For 13 crystals of space group R-3m the calculated formation energy, minimum direct gap, mean nearest-neighbour distance and density are given below. The calculations used r2SCAN and were run in VASP 6.6.1.

<table>
<tr><th>crystal</th><th>formation energy (eV/atom)</th><th>minimum direct gap (eV)</th><th>mean nearest-neighbour distance (Å)</th><th>density (g/cm³)</th></tr>
<tr><td>NaBiF4</td><td>−2.712</td><td>5.018</td><td>2.338</td><td>5.7</td></tr>
<tr><td>Sr3Nb2O8</td><td>−3.190</td><td>4.993</td><td>1.988</td><td>4.7</td></tr>
<tr><td>NaBiTe2</td><td>−0.650</td><td>1.665</td><td>3.182</td><td>6.1</td></tr>
<tr><td>Ge5Te2Se3</td><td>−0.073</td><td>0.288</td><td>2.857</td><td>5.9</td></tr>
<tr><td>ScAgF4</td><td>−3.189</td><td>2.945</td><td>2.153</td><td>4.8</td></tr>
<tr><td>CaC2</td><td>−0.165</td><td>4.324</td><td>1.701</td><td>2.1</td></tr>
<tr><td>Sn3Pb4Se7</td><td>−0.577</td><td>0.149</td><td>3.035</td><td>7.3</td></tr>
<tr><td>KInO2</td><td>−1.528</td><td>1.361</td><td>2.268</td><td>4.6</td></tr>
<tr><td>LuCuO2</td><td>−2.603</td><td>3.017</td><td>1.926</td><td>7.7</td></tr>
<tr><td>BaGeF6</td><td>−3.378</td><td>6.905</td><td>1.930</td><td>4.9</td></tr>
<tr><td>HfSn3S8</td><td>−0.783</td><td>1.156</td><td>2.567</td><td>4.6</td></tr>
<tr><td>Mg2ZnCdO4</td><td>−2.183</td><td>2.405</td><td>2.148</td><td>5.8</td></tr>
<tr><td>Mg2GaIn3O8</td><td>−2.204</td><td>2.648</td><td>2.042</td><td>5.7</td></tr>
</table>

Broadly, a larger minimum direct gap comes with a lower formation energy in this table, although the pattern is not strict. The tendency does not hold for CaC2 and KInO2. Although CaC2 has the larger minimum direct gap, 4.324 eV compared with 1.361 eV, its formation energy of −0.165 eV/atom is higher than the −1.528 eV/atom of KInO2.